## Table of basal-plane product of resistivity and mean free path and c-axis Drude plasma energy, crystals of two elements

Below are 20 crystals of two elements. For each, basal-plane product of resistivity and mean free path and c-axis Drude plasma energy were calculated with PBE, using SIESTA 5.4.2. These calculations start from structures relaxed with another method, PBEsol.

```
crystal           basal-plane product of resistivity and mean free path (×10⁻¹⁶ Ω m²)  c-axis Drude plasma energy (eV)
Y2C (R-3m)                                                                      14.35                             1.82
CaSi2 (R-3m)                                                                    41.81                             2.90
Ti2C (R-3m)                                                                     10.48                             2.95
WSi2 (I4/mmm)                                                                   53.73                             3.01
WC (WC type)                                                                    24.14                             3.25
InBi (P4/nmm)                                                                   25.45                             3.33
MoC (WC type)                                                                   15.02                             3.98
TaN (NiAs type)                                                                 15.10                             4.53
CuRh (P3m1)                                                                      6.63                             5.06
Li3Ga2 (R-3m)                                                                   14.24                             5.28
CaLi (CsCl type)                                                                11.05                             5.54
CuRh (P4/mmm)                                                                    4.02                             5.80
LaHg2 (P6/mmm)                                                                  16.76                             6.26
NiRu (R-3m)                                                                      4.45                             6.71
AlCu (P3m1)                                                                     10.28                             7.07
NaHg2 (P6/mmm)                                                                  14.48                             8.13
AuBi (P4/mmm)                                                                    8.60                             8.54
CuAu (P4/mmm)                                                                    8.01                             8.56
AlCu (P4/mmm)                                                                    9.53                             9.13
IrRu (R-3m)                                                                      3.86                             9.61
```

The c-axis Drude plasma energy is highest for IrRu (9.61 eV) and lowest for Y2C (1.82 eV). A larger basal-plane product of resistivity and mean free path mostly goes with a lower c-axis Drude plasma energy. LaHg2 does not follow this. Its basal-plane product of resistivity and mean free path is larger than that of Ti2C, 16.76 ×10⁻¹⁶ Ω m² against 10.48 ×10⁻¹⁶ Ω m². Yet its c-axis Drude plasma energy is higher: 6.26 eV against 2.95 eV. A further exception follows. NaHg2 has a larger basal-plane product of resistivity and mean free path than CuRh (P3m1) (14.48 ×10⁻¹⁶ Ω m² against 6.63 ×10⁻¹⁶ Ω m²). Its c-axis Drude plasma energy is higher (8.13 eV against 5.06 eV).